For 10 films with (11-20) faces, the density of states near the Fermi level and maximum atomic spin moment were computed with PBEsol in VASP. The table shows them. Before these calculations, the structures were relaxed with PBE, a different method.

| crystal | crystal structure | film | DOS within 0.2 eV of the Fermi level (states/eV per atom) | max. spin moment of an atom (μB) |
|---|---|---|---|---|
| CdNiSe2(11-20) | R3m | 6.1 Å | 0.8 | 0.7 |
| TiMo2N3(11-20) | – | 9 Å, Ti at the surface | 0.5 | 0.4 |
| CoRh(11-20) | R-3m | 7.9 Å | 1.5 | 2.0 |
| KTiS2(11-20) | R-3m | 7.3 Å | 0.5 | 0.9 |
| CoAg(11-20) | R-3m | 9.5 Å | 1.2 | 1.9 |
| CrNiTeSe(11-20) | – | 8 Å, Se at the surface | 0.7 | 3.3 |
| CoPt(11-20) | – | 8 Å, Co at the surface | 1.3 | 2.0 |
| FeCuSe2(11-20) | P3m1 | 5.9 Å | 0.5 | 2.5 |
| CoNiRu(11-20) | P3m1 | 6.5 Å | 1.5 | 1.8 |
| TiIn(11-20) | WC type | 9.3 Å | 1.3 | 0.4 |

Split the table by whether the crystals contain titanium: the 3 that do average 0.6 μB in maximum atomic spin moment, the others 2.0 μB. The maximum atomic spin moment does not follow the density of states near the Fermi level in any clear way in this set.